Calculated band gap, electron affinity and energy above the bulk (method rVV10, code VASP 6.6.1) are tabulated for 8 sheets that contain tin.

```
crystal             form  band gap (eV)  electron affinity (eV)  energy above the bulk (J/m²)
GeSnSb4Se8      2 layers            0.2                     5.1                          0.41
PtSnSe4         4 layers            0.3                     5.1                          0.48
SnSb2Te4    single layer            0.6                     4.5                          0.45
SnS2            4 layers            1.2                     5.5                          0.38
SnS             2 layers            1.2                     3.5                          0.58
GeSnI2Br2       3 layers            1.6                     4.4                          0.27
SnO             2 layers            2.1                     3.2                          0.41
GeSnF4          2 layers            3.8                     2.6                          0.51
```

SnS2 has the largest electron affinity in the table (5.5 eV), and GeSnF4 has the smallest electron affinity (2.6 eV). Where the electron affinity is larger, the band gap is usually smaller. The trend does not hold for SnS2 compared with GeSnSb4Se8. With an electron affinity of 5.5 eV against 5.1 eV, SnS2 still has the larger band gap, 1.2 eV against 0.2 eV.